Crystals that contain carbon: densities

The table lists the densities of 15 crystals that contain carbon, calculated with r2SCAN in VASP 6.6.1. The column for mean atomic mass is taken from the formula of each crystal rather than calculated.

| crystal | structure | mean atomic mass (u) | density (g/cm³) |
|---|---|---|---|
| TiTa5C6 | C2/m | 85 | 12.89 |
| Hf4Ti2CN5 | P-3m1 | 74 | 11.16 |
| NaPC | Pmmn | 22 | 1.58 |
| PdCN2 | P6_3/mmc | 37 | 5.41 |
| LaC6 | Pm-3m | 30 | 4.72 |
| Al2TeC | P-4m2 | 48 | 4.28 |
| Zr5Al2C3 | R-3m | 55 | 5.48 |
| Mg2Co3Cu3C2 | P-4m2 | 44 | 6.55 |
| ZrVSiC | R3m | 46 | 5.44 |
| Si3Sn2C | P321 | 56 | 4.60 |
| TiTaAl2C4 | C2/m | 41 | 6.72 |
| Si4Ge4SnC | R3m | 53 | 4.31 |
| SiC | Iba2 | 20 | 3.31 |
| ZnBC | P-6m2 | 29 | 4.58 |
| Si5C3 | Cmm2 | 22 | 2.98 |

The density is highest for TiTa5C6 and lowest for NaPC, with values of 12.89 g/cm³ and 1.58 g/cm³. The density and the mean atomic mass tend to rise together: where the density is higher, the mean atomic mass is usually higher. An exception appears with TiTaAl2C4, whose density of 6.72 g/cm³ exceeds that of Si3Sn2C (4.60 g/cm³). Its mean atomic mass, 41 u, is nevertheless lower than that of Si3Sn2C, 56 u. Si3Sn2C has the heavier atoms but still the lower density. The reason is its volume per atom of 20.09 Å³, against 10.22 Å³ for TiTaAl2C4. Density is mass over volume, and here the volume difference dominates. Close in density (4.60 g/cm³ against 4.58 g/cm³), Si3Sn2C and ZnBC still differ clearly in mean atomic mass (56 u against 29 u).